Calculated band gaps: crystals with the rutile structure

Here 9 crystals with the rutile structure are listed with band gaps. These values were calculated in the unnamed plane-wave code with HSE06. Relaxation of the structures was done separately, with PBE. No calculation enters the mean atomic mass. It is fixed by the composition.

| crystal | band gap (eV) | mean atomic mass (u) |
|---|---|---|
| TiO2 | 3.338 | 27 |
| GeO2 | 3.094 | 35 |
| PbI2 | 2.711 | 154 |
| SnI2 | 1.756 | 124 |
| GeI2 | 1.675 | 109 |
| NbO2 | 0.000 | 42 |
| WO2 | 0.000 | 72 |
| IrO2 | 0.000 | 75 |
| TaO2 | 0.000 | 71 |

One element moves down its group in GeI2 1.675 eV, SnI2 1.756 eV, PbI2 2.711 eV. The band gap climbs at every step. Sorting the table by the mean atomic mass does not bring the band gaps into any clear order.